For this exercise, 15 crystals that contain arsenic were calculated with PBEsol in Quantum ESPRESSO, and the table gives their band gap and effective electron mass. The crystal structures used here had been relaxed beforehand with PBE. Keep in mind that the mean atomic mass needs no calculation of this kind, since the formula alone fixes it.

\begin{tabular}{lrrr}
\hline
crystal & mean atomic mass (u) & band gap (eV) & electron mass (mₑ) \\
\hline
AsH4F (P6\_3mc) & 16 & 4.98 & 0.593 \\
Li2TaAsO6 (R3) & 37 & 2.86 & 0.895 \\
Al3As2P (P3m1) & 44 & 1.30 & 0.323 \\
Al5As3P2 (R3m) & 42 & 1.28 & 0.320 \\
Al3AsP2 (P3m1) & 36 & 1.25 & 0.322 \\
Al4AsP3 (R3m) & 34 & 1.22 & 0.321 \\
CaCdAsI (Pmm2) & 89 & 1.01 & 0.223 \\
CsBa2AsCl2 (P-6m2) & 92 & 0.98 & 0.312 \\
CaMgAsI (Pmm2) & 67 & 0.98 & 0.199 \\
K2CuAs (Cmcm) & 54 & 0.96 & 0.272 \\
AlGa2As3 (Imm2) & 65 & 0.60 & 0.039 \\
Hg2As3I (C2/c) & 125 & 0.58 & 0.128 \\
Al4SbAs3 (R3m) & 57 & 0.54 & 0.092 \\
Ga3As2P (P3m1) & 65 & 0.45 & 0.033 \\
Al6Sb3AsP2 (Cm) & 55 & 0.31 & 0.118 \\
\hline
\end{tabular}

On the whole, a larger effective electron mass goes with a larger band gap in this table. A case that runs against it is Al6Sb3AsP2, whose effective electron mass of 0.118 mₑ exceeds the 0.039 mₑ of AlGa2As3, while its band gap of 0.31 eV is smaller than the value for AlGa2As3, 0.60 eV. The largest effective electron mass in the table is that of Li2TaAsO6, at 0.895 mₑ. At the other end stands Ga3As2P, with 0.033 mₑ. Keep in mind that these calculations cannot show whether every crystal listed can actually be made, and some are known only on paper.